Crystals of three elements: calculated shear modulus and Fermi velocity

For 9 crystals of three elements, the shear modulus and Fermi velocity given below were obtained from PBEsol calculations performed in VASP.

```
crystal  structure  shear modulus (GPa)  mean Fermi velocity (×10⁵ m/s)
Li2InCd      F-43m                   24                           11.04
AuPd2Bi    Heusler                   26                            7.80
TiAlN2      P4/mmm                  198                            6.74
HfMoC2      P4/mmm                  198                            6.70
MgNi2Sb    Heusler                   47                            6.32
Al2NiRu     P4/mmm                  109                            5.36
InNiSb2      P-4m2                    7                            5.19
GaCuS2        R-3m                   19                            4.34
AlCoRu        I4mm                  105                            2.76
```

The mean shear modulus is 137 GPa among the 3 crystals that contain aluminium and 54 GPa among the remainder. Sorting the crystals by Fermi velocity does not produce any clear ordering in shear modulus.